## Crystals of two elements: density and volume per atom

The table lists the density and volume per atom of 12 crystals of two elements, calculated with PBE in VASP 6.6.1.

| crystal | structure | density (g/cm³) | volume per atom (Å³) |
|---|---|---|---|
| Y2Si | R-3m | 3.8 | 29.760 |
| CdAs | zinc blende | 5.4 | 28.921 |
| InSi | wurtzite | 4.3 | 27.536 |
| TbAs | rock salt | 7.7 | 25.286 |
| NbP | wurtzite | 5.2 | 19.661 |
| CdO | P6_3mc | 6.2 | 17.115 |
| Cu3Au7 | C2 | 15.9 | 16.431 |
| Pt3W | I4/mmm | 20.6 | 15.502 |
| TiRh | CsCl type | 8.3 | 15.029 |
| Ni2Pd | Immm | 9.9 | 12.496 |
| TaO2 | P4_2/mnm | 9.8 | 12.000 |
| WN | P6_3mc | 16.0 | 10.288 |

The density ranges from 3.8 g/cm³ for Y2Si to 20.6 g/cm³ for Pt3W. The volume per atom and the density tend to move in opposite directions: a larger volume per atom usually comes with a lower density. Pt3W and TaO2 run counter to this tendency. The volume per atom of Pt3W (15.502 Å³) exceeds that of TaO2 (12.000 Å³), whereas the density of Pt3W (20.6 g/cm³) is higher than that of TaO2 (9.8 g/cm³). Comparing Pt3W with TaO2, the volume per atom points to a lower density for Pt3W. The heavier atoms of Pt3W, 192.27 u on average against 70.98 u, reverse this and make Pt3W the denser crystal. Likewise, the density of Cu3Au7 is higher than that of TiRh (15.9 g/cm³ against 8.3 g/cm³), even though Cu3Au7 has the larger volume per atom, 16.431 Å³ against 15.029 Å³. Although Cu3Au7 has the larger volume per atom, it is the denser of the two. Its atoms are heavier on average, 156.94 u against 75.39 u for TiRh. With PBE, volumes tend to come out slightly too large, which makes the densities slightly too low.